**Volume per atom and density of crystals of two elements**

We ran PBE calculations in VASP for 10 crystals of two elements, and the table gives their volume per atom and density. The mean atomic mass is not a result of the calculations. It follows directly from the formula.

| crystal | structure | mean atomic mass (u) | volume per atom (Å³) | density (g/cm³) |
|---|---|---|---|---|
| Bi2Te5 | P6/mmm | 150.9 | 35.97 | 7.0 |
| Ag2Pd | rutile | 107.4 | 24.07 | 7.4 |
| BeTe2 | Pa-3 | 88.1 | 23.28 | 6.3 |
| Cd2As3 | P-3m1 | 89.9 | 23.10 | 6.5 |
| Ga3Se | P-31m | 72.0 | 22.34 | 5.4 |
| PtGe3 | P4_2/nmc | 103.2 | 18.37 | 9.3 |
| SrRh3 | Fm-3m | 99.1 | 17.99 | 9.1 |
| CuW3 | Fm-3m | 153.8 | 15.30 | 16.7 |
| Ni2Ge | P6/mmm | 63.3 | 12.45 | 8.4 |
| TaH4 | Pm-3m | 37.0 | 5.97 | 10.3 |

There is a tendency for the density to be lower in crystals whose volume per atom is larger. The tendency does not hold for Bi2Te5 and Ga3Se. The volume per atom of Bi2Te5 is larger, at 35.97 Å³ against 22.34 Å³, but its density is higher: 7.0 g/cm³ against 5.4 g/cm³. Although Bi2Te5 has the larger volume per atom, it is the denser of the two, because its mean atomic mass is 150.9 u compared with 72.0 u for Ga3Se. The density ranges from 5.4 g/cm³ for Ga3Se up to 16.7 g/cm³ for CuW3.